**The volume per atom and density of crystals with the fluorite structure that contain tellurium**

What follows is a table of 9 crystals with the fluorite structure that contain tellurium together with their volume per atom and density. The values are not measured but calculated, using PBE as implemented in VASP. Of the quantities in the table, only the mean atomic mass is not a calculated result, being given by the formula of each crystal.

| crystal | volume per atom (Å³) | mean atomic mass (u) | density (g/cm³) |
|---|---|---|---|
| PbTe2 | 36.86 | 154.13 | 6.944 |
| EuTe2 | 36.13 | 135.72 | 6.237 |
| SnTe2 | 34.25 | 124.64 | 6.043 |
| NaTe2 | 31.52 | 92.73 | 4.885 |
| AsTe2 | 29.84 | 110.04 | 6.124 |
| SiTe2 | 27.98 | 94.43 | 5.604 |
| NbTe2 | 26.92 | 116.04 | 7.158 |
| TeS2 | 23.41 | 63.91 | 4.533 |
| TeO2 | 12.93 | 53.20 | 6.832 |

The volumes per atom range from 12.93 Å³ for TeO2 up to 36.86 Å³ for PbTe2. A tendency can be seen between the two properties, in that a higher mean atomic mass usually comes with a larger volume per atom. The tendency does not hold everywhere. Compared with NaTe2, NbTe2 has the higher mean atomic mass (116.04 u against 92.73 u) but a volume per atom that is smaller, 26.92 Å³ against 31.52 Å³.